Table of band gap on the k-point mesh and net spin moment per atom for crystals of four elements

Values of band gap on the k-point mesh and net spin moment per atom for 11 crystals of four elements are given below. They were computed with VASP 6.6.1 using r2SCAN. Before the property calculations, each structure was relaxed with PBE+U. Zero stands for any gap under 0.1 eV. Mean atomic masses are obtained from the formulas and are independent of the calculations.

\begin{tabular}{lrrrr}
\hline
crystal & structure & gap on the k-point mesh (eV) & mean atomic mass (u) & net moment per atom (μB) \\
\hline
CaCo2B2O6 & I4cm & 0.00 & 25.1 & 0.01 \\
MnFeSiO4 & P2\_12\_12\_1 & 1.01 & 29.0 & 0.00 \\
CrFeAsO5 & C2/c & 0.45 & 32.8 & 0.00 \\
LiCr2SbO6 & Cmm2 & 0.00 & 32.9 & 0.40 \\
Rb2MnCrF10 & Pmc2\_1 & 0.81 & 33.4 & 0.00 \\
YMn3Fe4O12 & Immm & 0.34 & 33.5 & 0.20 \\
K2MnNiO3 & P2\_12\_12\_1 & 0.78 & 34.3 & 1.00 \\
Na2Fe3PdO6 & R-3m & 0.00 & 34.7 & 0.34 \\
VZn4GaO7 & C2/c & 0.00 & 38.0 & 0.15 \\
VTeO3F & P2\_1/m & 1.14 & 40.9 & 0.00 \\
Cs2V2Sb2O7 & P-3m1 & 1.31 & 55.6 & 0.00 \\
\hline
\end{tabular}

Band gap on the k-point mesh and net spin moment per atom tend to move in opposite directions across the table. The tendency does not hold for K2MnNiO3 compared with CaCo2B2O6. Although K2MnNiO3 has the larger band gap on the k-point mesh (0.78 eV, against 0.00 eV for CaCo2B2O6), its net spin moment per atom of 1.00 μB is larger than the 0.01 μB of CaCo2B2O6.